Listed here are 8 crystals of two elements together with their elastic constant C11, volume per atom and bulk modulus. The values were computed with PET-OMAD-S in UPET 0.3.1.

| crystal | structure | C11 (GPa) | volume per atom (Å³) | bulk modulus (GPa) |
|---|---|---|---|---|
| Pt3Ge | Cu3Au type | 302.7 | 14.95 | 235.6 |
| Ag3Pt | P6_3/mmc | 204.2 | 16.13 | 141.7 |
| Ta2Rh | I4/mcm | 304.5 | 16.64 | 218.7 |
| GaAs | rock salt | 166.8 | 18.68 | 76.0 |
| Si7Ge3 | R3m | 150.4 | 20.77 | 80.8 |
| BaSi2 | P4_332 | 86.7 | 24.78 | 51.1 |
| Sb3Se8 | R-3 | 63.5 | 25.31 | 41.2 |
| Si3Sb4 | P6_3/m | 43.5 | 31.20 | 36.0 |

In general, the bulk modulus is higher where the elastic constant C11 is higher. One departure from this concerns Ta2Rh and Pt3Ge. Although the elastic constant C11 of Ta2Rh is higher, at 304.5 GPa against 302.7 GPa, its bulk modulus is lower, at 218.7 GPa against 235.6 GPa. The bulk modulus ranges from 36.0 GPa for Si3Sb4 to 235.6 GPa for Pt3Ge. The mean bulk modulus is 56.0 GPa among the 3 crystals that contain silicon and 142.6 GPa among the remainder.